For 12 crystals of four elements, the table lists density, mean nearest-neighbour distance and c-axis lattice thermal conductivity at 300 K. These are calculated values, obtained with PBEsol in the unnamed code.

| crystal | structure | density (g/cm³) | mean nearest-neighbour distance (Å) | c-axis lattice thermal conductivity at 300 K (W/(m K)) |
|---|---|---|---|---|
| AlGaIn2P4 | R3m | 4.106 | 2.405 | 23.9 |
| AlGa3As2P2 | R3m | 4.341 | 2.388 | 21.7 |
| AlGa2SbAs2 | P3m1 | 4.913 | 2.482 | 17.8 |
| AlGaIn2As4 | P-4m2 | 5.134 | 2.510 | 13.0 |
| Cu2ZnSnS4 | P-42c | 4.699 | 2.299 | 12.0 |
| Ga6SbAs3P2 | P3m1 | 5.037 | 2.424 | 11.0 |
| ZnCu2GeTe4 | I-42m | 6.054 | 2.556 | 9.6 |
| Al2Ga4Sb3P3 | P3m1 | 4.492 | 2.454 | 7.7 |
| ZrHfGe2O8 | I-4 | 7.264 | 1.839 | 7.4 |
| Cd2GeSnAs4 | I-4 | 5.621 | 2.516 | 6.1 |
| CdCu2GeTe4 | I-42m | 6.110 | 2.587 | 5.0 |
| SnPb3Te2Se2 | R3m | 7.916 | 3.073 | 1.2 |

AlGaIn2P4 has the highest c-axis lattice thermal conductivity at 300 K in the table, at 23.9 W/(m K), and SnPb3Te2Se2 the lowest, at 1.2 W/(m K). If you compare two crystals, the one with the higher density usually has the lower c-axis lattice thermal conductivity at 300 K. The trend breaks down for AlGaIn2As4 and Al2Ga4Sb3P3. Although AlGaIn2As4 has the higher density of the two (5.134 g/cm³ and 4.492 g/cm³), its c-axis lattice thermal conductivity at 300 K is higher than that of Al2Ga4Sb3P3 (13.0 W/(m K) and 7.7 W/(m K)). The 5 crystals that contain aluminium have a mean c-axis lattice thermal conductivity at 300 K of 16.8 W/(m K), compared with 7.5 W/(m K) for the rest.